Band gap and formation energy across crystals of space group Pc that contain sulfur

We calculate the band gap and formation energy of 8 crystals of space group Pc that contain sulfur with PBEsol, running GPAW, and collect the results in this table.

```
crystal         band gap (eV)  formation energy (eV/atom)
MgCdSeS                  1.61                      −0.956
ZrSnS4                   0.28                      −0.904
Zn2Cd4Se3S3              0.78                      −0.622
Zn2Cd2Hg2Se3S3           0.21                      −0.492
CdCu2SnSe2S2             0.00                      −0.392
Bi4SeS                   0.00                      −0.085
Sb4SeS                   0.00                      −0.023
As4SeS                   0.00                       0.063
```

The 4 crystals that contain cadmium have a mean band gap of 0.65 eV. The others average 0.07 eV. The band gap and the formation energy tend to move in opposite directions: a larger band gap usually comes with a lower formation energy. Compare Zn2Cd4Se3S3 with ZrSnS4: Zn2Cd4Se3S3 has a larger band gap (0.78 eV against 0.28 eV), and still its formation energy is higher (−0.622 eV/atom against −0.904 eV/atom).